**Change in volume per atom, distance to the site's neighbours and maximum gap near the Fermi level computed for tellurium-doped crystals**

This file covers 10 tellurium-doped crystals. Their change in volume per atom, distance to the site's neighbours and maximum gap near the Fermi level are results of calculations with PBE in Quantum ESPRESSO 7.5, not measured values.

\begin{tabular}{lrrrrr}
\hline
crystal & crystal structure & defect & change in volume (\%) & mean distance to neighbours (Å) & max. gap near the Fermi level (eV) \\
\hline
KBr & R-3m & Te-doped, −2.4\% biaxial strain in the (111) plane, cell of 32 atoms & 1.481 & 3.4490 & 3.1 \\
AlAs & zinc blende & Te-doped, cell of 32 atoms & 1.403 & 2.7405 & 1.2 \\
Cd6Se5S & Cm & Te-doped, cell of 36 atoms & 1.173 & 2.8245 & 0.5 \\
AlP & wurtzite & Te-doped, cell of 36 atoms & 1.815 & 2.6806 & 1.9 \\
TlCl & rock salt & Te-doped, cell of 32 atoms & 0.193 & 3.3232 & 1.8 \\
Cd4Se3S & P-43m & Te-doped, cell of 32 atoms & 2.074 & 2.8356 & 0.5 \\
Al2GaBP4 & Pm & Te-doped, cell of 32 atoms & 2.234 & 2.3153 & 0.9 \\
BaIF & P4/nmm & Te-doped, cell of 24 atoms & 0.253 & 4.0462 & 3.0 \\
RbI & rock salt & Te-doped, cell of 32 atoms & 0.244 & 3.7711 & 2.9 \\
GaP & zinc blende & Te-doped, cell of 32 atoms & 3.248 & 2.6921 & 1.3 \\
\hline
\end{tabular}

Te-doped GaP shows the largest change in volume per atom in the set, 3.248 %, while Te-doped TlCl shows the smallest, 0.193 %. In general, a larger change in volume per atom is accompanied by a smaller distance to the site's neighbours, with some exceptions.

The tendency does not hold for Te-doped KBr and Te-doped Cd6Se5S. Although the change in volume per atom of Te-doped KBr is larger (1.481 % compared with 1.173 %), its distance to the site's neighbours, 3.4490 Å, is larger than that of Te-doped Cd6Se5S, 2.8245 Å. Averaged over the 3 crystals that contain phosphorus, the change in volume per atom is 2.432 %, while the remaining crystals average 0.974 %.